Calculated density and volume per atom for crystals that contain tellurium

The table below lists the density and volume per atom of 13 crystals that contain tellurium. All values were calculated with PBEsol in the unnamed plane-wave code.

| crystal | structure | density (g/cm³) | volume per atom (Å³) |
|---|---|---|---|
| ZnPbTe2 | P-4m2 | 6.1 | 36.005 |
| Zr2Pb3Te7 | I4/mmm | 7.2 | 32.751 |
| CdHg3Te4 | P-43m | 7.4 | 34.422 |
| ZnCdTeSe | Pmm2 | 5.7 | 27.934 |
| Ga2Te5 | I4/m | 6.1 | 30.159 |
| MnPtTeSe | Pma2 | 9.9 | 19.152 |
| MgHgTe2 | P-4m2 | 5.9 | 33.897 |
| ThTe | rock salt | 9.8 | 30.351 |
| TeO2 | P2_12_12_1 | 5.8 | 15.143 |
| AlCd2AgTe4 | Pmm2 | 5.6 | 32.215 |
| In2TeS | P4/mbm | 5.9 | 27.535 |
| Pb2TeSe | Pmmn | 8.3 | 30.904 |
| Pd2TeSe | P-6m2 | 8.9 | 19.474 |

Across the table, the volume per atom did not follow the density in any clear way. The relation used was that density is the mean atomic mass over the volume per atom. Taking mass in u and volume in Å³, multiplying by 1.6605 gave g/cm³. The 4 crystals that contain selenium had a mean density of 8.2 g/cm³, while the mean for the remaining crystals was 6.6 g/cm³.

Whether each of these crystals can be made was not shown by these calculations, and a few of them exist only on paper.